Below are the ionisation energy and electron affinity of 16 sheets that contain antimony. They were calculated with r2SCAN+D3(BJ). The program was VASP 6.6.1.

| crystal | form | ionisation energy (eV) | electron affinity (eV) |
|---|---|---|---|
| BiSb3Te4Se2 | single layer | 5.2 | 4.28 |
| SbAsO4 | single layer | 7.0 | 2.70 |
| Sb4Te3Se3 | 2 layers | 5.1 | 4.52 |
| BiSb3Te6 | 2 layers | 4.9 | 4.27 |
| Sb4Te5Se | 2 layers | 4.9 | 4.34 |
| Bi5SbTe9 | single layer | 5.4 | 4.28 |
| Sb2TeSe2 | turned 180°, Se over Te | 5.4 | 4.59 |
| BiSbTe3 | 2 layers | 5.1 | 4.31 |
| Bi2Sb4Te3Se6 | 2 layers | 5.5 | 4.66 |
| Bi2Sb2Te5Se | 2 layers | 5.1 | 4.48 |
| Bi4Sb2Te9 | single layer | 5.3 | 4.30 |
| Sb2Te3 | 3 layers | 4.7 | 4.25 |
| Sb2Se3 | 3 layers | 5.3 | 4.88 |
| Bi2Sb2Te5S | 2 layers | 5.1 | 4.43 |
| SrSbSe2F | single layer | 4.9 | 4.77 |
| BiSb3Se6 | 2 layers | 5.5 | 4.90 |

No clear link between the ionisation energy and the electron affinity appears in this table. No crystal in the table has an electron affinity above that of BiSb3Se6, which is 4.90 eV. None has an electron affinity below that of SbAsO4, which is 2.70 eV. The 9 crystals that contain selenium have a mean electron affinity of 4.60 eV. The remaining crystals have a mean of 4.08 eV.